Single layers that contain selenium: band gap, electron affinity and ionisation energy

Calculations with r2SCAN in VASP supplied the band gap, electron affinity and ionisation energy for the 12 single layers that contain selenium listed here. Before these calculations, the structures were relaxed with a different method, r2SCAN+D3(BJ).

| crystal | band gap (eV) | electron affinity (eV) | ionisation energy (eV) |
|---|---|---|---|
| ZrHf2Se2S4 | 1.24 | 5.067 | 6.31 |
| Ga2SeS | 2.70 | 3.529 | 6.23 |
| PtSeS | 1.72 | 4.447 | 6.17 |
| GaIn2Se3 | 2.15 | 4.007 | 6.16 |
| GeSn2Se6 | 0.68 | 5.465 | 6.14 |
| GeAsSe | 2.25 | 3.673 | 5.92 |
| GaIn5Te3Se3 | 1.90 | 3.943 | 5.84 |
| Bi2Sb4Te3Se6 | 0.99 | 4.621 | 5.61 |
| MoSe2 | 1.57 | 3.977 | 5.55 |
| WMoSe4 | 1.60 | 3.834 | 5.43 |
| Hf2TeSeS2 | 0.16 | 5.002 | 5.17 |
| Sb4Te5Se | 0.76 | 4.252 | 5.01 |

Among these crystals, GeSn2Se6 has the largest electron affinity, at 5.465 eV, and Ga2SeS the smallest, at 3.529 eV. As a rule, though not without exceptions, the band gap falls as the electron affinity rises.

The tendency does not hold everywhere. For GaIn2Se3, the electron affinity is 4.007 eV, above the 3.834 eV of WMoSe4, but the band gap of GaIn2Se3, 2.15 eV, is larger than that of WMoSe4, 1.60 eV. One more counterexample is found in ZrHf2Se2S4 and Sb4Te5Se. Even though ZrHf2Se2S4 has the larger electron affinity of the two (5.067 eV versus 4.252 eV), the band gap of ZrHf2Se2S4 is larger, at 1.24 eV compared with 0.76 eV. A close match in electron affinity does not guarantee a close match in band gap. ZrHf2Se2S4 and Hf2TeSeS2 lie at 5.067 eV and 5.002 eV in the one, yet at 1.24 eV and 0.16 eV in the other.